### Calculated values: elastic constant C11, effective electron mass and lattice parameter a of crystals of space group R3

The table lists the elastic constant C11, effective electron mass and lattice parameter a of 7 crystals of space group R3, calculated with r2SCAN+rVV10 in the unnamed plane-wave code.

```
crystal    C11 (GPa)  electron mass (mₑ)   a (Å)
MgZnGe2O6        388                 0.3  4.9433
YScAl2O6         363                 0.8  5.1884
MgZnSn2O6        315                 0.3  5.2689
YSc2AlO6         334                 1.7  5.2959
MgHf2ZnO6        314                 0.4  5.3050
PbSb2O6           90                 1.8  5.6121
Mo3Te5Se         132                 2.0  6.1327
```

In most pairs of crystals, the one whose elastic constant C11 is higher has the smaller lattice parameter a. Take YSc2AlO6 and MgZnSn2O6. The elastic constant C11 of YSc2AlO6 is higher, 334 GPa against 315 GPa, but its lattice parameter a, 5.2959 Å, is larger than that of MgZnSn2O6, 5.2689 Å. Averaged over the 3 crystals that contain zinc, the lattice parameter a is 5.1724 Å, compared with 5.5573 Å for the remaining entries.